Calculated minimum optical phonon frequency and shear modulus of crystals that contain antimony

For 9 crystals that contain antimony, the table reports the minimum optical phonon frequency and shear modulus as calculated with LDA in CP2K 2026.2.

| crystal | structure | min. optical phonon at Γ (cm⁻¹) | shear modulus (GPa) |
|---|---|---|---|
| Ni3Sn2Sb2 | C2/m | 97.67 | 50.17 |
| AlSbPN | R3m | 114.43 | 38.97 |
| Al2InSbAs2 | Imm2 | 53.75 | 33.79 |
| GaInSbP | Pmm2 | 48.00 | 32.42 |
| AlGa2InSb4 | Pm | 42.05 | 30.37 |
| Bi2Sb4Te3Se6 | C2/m | 42.93 | 28.15 |
| SnBiSbTe4 | P2_1/m | 35.17 | 26.79 |
| InSb | wurtzite | 29.15 | 21.80 |
| Bi3Sb | Pm | 29.59 | 20.52 |

The table shows a tendency for the minimum optical phonon frequency to be higher when the shear modulus is higher. Ni3Sn2Sb2 runs against this trend. Its shear modulus is higher than that of AlSbPN (50.17 GPa against 38.97 GPa), yet its minimum optical phonon frequency is lower (97.67 cm⁻¹ against 114.43 cm⁻¹). Ni3Sn2Sb2 shows the highest shear modulus in the table, at 50.17 GPa, while Bi3Sb shows the lowest shear modulus, at 20.52 GPa.